# Volume per atom, transverse speed of sound and shear modulus for a set of crystals of three elements

This table summarises the volume per atom, transverse speed of sound and shear modulus of 9 crystals of three elements. The values are not measured but were calculated with PET-MAD-S 1.6 in UPET.

| crystal | structure | volume per atom (Å³) | transverse speed of sound (km/s) | shear modulus (GPa) |
|---|---|---|---|---|
| Nb5MoN6 | P-31m | 10.726 | 5.00 | 208.1 |
| In5Sb2As3 | Cm | 30.876 | 2.03 | 23.0 |
| InCuSn | R-3m | 21.516 | 1.64 | 20.5 |
| ScAl8Cu4 | I4/mmm | 14.519 | 3.50 | 55.5 |
| TiNbSi4 | Pmma | 14.431 | 4.41 | 94.2 |
| Zr2CN | Pmmm | 12.651 | 4.69 | 150.3 |
| Mg8Si3Ge | Pm-3m | 21.210 | 4.61 | 48.6 |
| Ga4AsN3 | P-43m | 13.864 | 3.68 | 80.2 |
| W2MoN3 | P-62c | 10.092 | 3.04 | 128.6 |

A larger volume per atom is, for the most part, accompanied by a lower shear modulus. Nb5MoN6 departs from this tendency. Its volume per atom is larger than that of W2MoN3 (10.726 Å³ against 10.092 Å³), yet its shear modulus is higher (208.1 GPa against 128.6 GPa).